None of the numbers in this table were measured. They are the minimum optical phonon frequency, mean nearest-neighbour distance and maximum zone-centre phonon frequency without LO shift of 8 crystals that contain silicon, computed with PBE in VASP.

| crystal | structure | min. optical phonon at Γ (cm⁻¹) | mean nearest-neighbour distance (Å) | max. phonon at Γ, no LO shift (cm⁻¹) |
|---|---|---|---|---|
| Si2Ge3Sn3 | P3m1 | 33.18 | 2.5598 | 364 |
| Si5Sn3 | P-43m | 69.59 | 2.4919 | 411 |
| NiPtSiGe | P4mm | 79.04 | 2.4617 | 288 |
| Mg4SiGe | R-3m | 98.16 | 2.7588 | 279 |
| YIr2Si2 | I4/mmm | 105.06 | 2.5545 | 481 |
| Si3Ge3N8 | P-6 | 136.58 | 1.7750 | 959 |
| SiGeO4 | P-42_1m | 189.74 | 1.8041 | 847 |
| SiC3 | P3m1 | 324.79 | 1.6532 | 1090 |

As a rule of thumb, the maximum zone-centre phonon frequency without LO shift runs against the mean nearest-neighbour distance here. A crystal whose mean nearest-neighbour distance is larger mostly has a maximum zone-centre phonon frequency without LO shift that is lower. One exception is YIr2Si2. Its mean nearest-neighbour distance of 2.5545 Å is larger than the 2.4617 Å of NiPtSiGe, but its maximum zone-centre phonon frequency without LO shift, at 481 cm⁻¹, is higher than that of NiPtSiGe, at 288 cm⁻¹.